# Table of formation energy, density and mean nearest-neighbour distance for crystals that contain silicon

The table lists the formation energy, density and mean nearest-neighbour distance of 11 crystals that contain silicon, calculated with MACE-MPA-0+D3(BJ) in MACE.

| crystal | structure | formation energy (eV/atom) | density (g/cm³) | mean nearest-neighbour distance (Å) |
|---|---|---|---|---|
| TiSi2O6 | C222 | −3.010 | 2.348 | 1.6426 |
| ZrSi4GeO12 | C222 | −2.781 | 2.724 | 1.6463 |
| HfSi2GeO8 | I-4m2 | −2.731 | 5.962 | 1.6961 |
| SnSiO4 | I4_1md | −2.294 | 5.757 | 1.8142 |
| MgSiN2 | Pna2_1 | −1.368 | 3.154 | 1.8242 |
| ZrSi2Ge4SnO16 | Cm | −2.271 | 5.701 | 1.8695 |
| SiGe2SnO8 | Pm | −2.088 | 5.925 | 1.8715 |
| SiPbN2 | P3m1 | −0.273 | 6.889 | 1.8915 |
| SiSn3O8 | Cmmm | −2.112 | 6.372 | 1.9139 |
| MgIn2SiO6 | P-6m2 | −2.148 | 5.419 | 1.9191 |
| SiP | Cmc2_1 | −0.152 | 2.460 | 2.2626 |

The mean nearest-neighbour distance ranges from 1.6426 Å for TiSi2O6 to 2.2626 Å for SiP. In most pairs of crystals, the one whose formation energy is higher also has the larger mean nearest-neighbour distance. Take MgSiN2 and MgIn2SiO6. The formation energy of MgSiN2 is higher, −1.368 eV/atom against −2.148 eV/atom, but its mean nearest-neighbour distance, 1.8242 Å, is smaller than that of MgIn2SiO6, 1.9191 Å.

These calculations do not show whether every crystal listed can actually be made. Some are known only on paper.